# Crystals of space group P-1: band gaps

The table below gives the band gaps of 10 crystals of space group P-1, calculated with LDA in GPAW 26.7.0. The crystal structures were relaxed beforehand with a different method, r2SCAN+D3(BJ). Do not confuse the mean atomic mass with the calculated values. It is taken from the formula.

| crystal | band gap (eV) | mean atomic mass (u) |
|---|---|---|
| H25C23NO4 | 1.832 | 7.2 |
| H5SeC9ClO | 1.135 | 14.3 |
| H2C9S2N2Cl2 | 1.162 | 16.1 |
| TeH5C9ClO | 0.911 | 17.2 |
| C8NCl4 | 1.107 | 19.4 |
| C4S3Cl4 | 1.537 | 26.0 |
| Te2H3C4NO | 0.000 | 30.6 |
| H2Se6C7 | 0.744 | 37.3 |
| Ge3Se2S4 | 0.200 | 56.0 |
| Zr3Se2S4 | 0.536 | 62.2 |

If we sort the table by band gap, H25C23NO4 comes out on top with 1.832 eV and Te2H3C4NO at the bottom with 0.000 eV. Compare band gap and mean atomic mass and you find that the larger the band gap, the lower the mean atomic mass, in most but not all cases. C4S3Cl4 and H5SeC9ClO run against this: C4S3Cl4 has the larger band gap (1.537 eV against 1.135 eV), yet its mean atomic mass is higher (26.0 u against 14.3 u). It helps to group the crystals. Those that contain chlorine, 5 in all, have a mean band gap of 1.170 eV, while the others come to 0.662 eV.